## Sheets that contain selenium and their calculated density of states near the Fermi level, work function and in-plane Young's modulus

Calculations with PBE in the unnamed plane-wave code provide the density of states near the Fermi level, work function and in-plane Young's modulus of the 6 sheets that contain selenium compiled below.

```
crystal,DOS within 0.2 eV of the Fermi level (states/eV per atom),work function (eV),in-plane Young's modulus (N/m)
Ta3Se2S4,0.77,5.7,98.6
Nb3Se2S4,0.89,5.9,86.8
TaFeSe4,0.29,4.7,75.5
NbFeSe4,0.28,4.8,70.8
CrSe2,0.79,5.5,48.9
FeSbSe4,0.70,5.0,32.9
```

The lowest density of states near the Fermi level in the table is that of NbFeSe4 (0.28 states/eV per atom), and the highest density of states near the Fermi level is that of Nb3Se2S4 (0.89 states/eV per atom). The data show a tendency for the work function to be larger in crystals whose density of states near the Fermi level is higher. TaFeSe4 and NbFeSe4 run counter to this trend. The density of states near the Fermi level is 0.29 states/eV per atom for TaFeSe4 and 0.28 states/eV per atom for NbFeSe4, whereas the work function is 4.7 eV and 4.8 eV, so that the work function of TaFeSe4 is smaller despite its higher density of states near the Fermi level. A mean density of states near the Fermi level of 0.42 states/eV per atom is found for the 3 crystals that contain iron, against 0.82 states/eV per atom for the rest.